Table of change in volume per atom and distance to the site's neighbours for tin-doped crystals that contain indium

We calculated the change in volume per atom and distance to the site's neighbours of 11 tin-doped crystals that contain indium with PBEsol. The runs were done in VASP 6.6.1. The table shows the results.

```
crystal	crystal structure	defect	change in volume (%)	mean distance to neighbours (Å)
GaIn3P4	Amm2	Sn-doped, −0.75% biaxial strain in the (001) plane, cell of 32 atoms	1.517	2.60
InN	zinc blende	Sn-doped, cell of 32 atoms	0.286	2.10
In3SbAsP	Imm2	Sn-doped, cell of 30 atoms	-0.034	2.76
Ga2InP3	P3m1	Sn-doped, cell of 24 atoms	2.827	2.55
In2HgS4	I4_1/amd	Sn-doped, cell of 28 atoms	0.876	2.64
InBP2	R3m	Sn-doped, cell of 28 atoms	-0.253	2.47
La2GaIn	P4/mmm	Sn-doped, cell of 32 atoms	0.928	3.30
GaInAs2	R3m	Sn-doped, cell of 28 atoms	1.603	2.68
In7Pd3	Im-3m	Sn-doped, cell of 40 atoms	0.113	2.74
Mg5In	P-62m	Sn-doped, cell of 36 atoms	0.263	3.17
Al2GaInSb4	Amm2	Sn-doped, cell of 32 atoms	1.929	2.88
```

The change in volume per atom ranges from −0.253 % for Sn-doped InBP2 to 2.827 % for Sn-doped Ga2InP3. Knowing the distance to the site's neighbours does not help to predict the change in volume per atom in this set. Among the crystals, 5 contain gallium. On average, their change in volume per atom is 1.761 %. The remaining crystals average 0.208 %.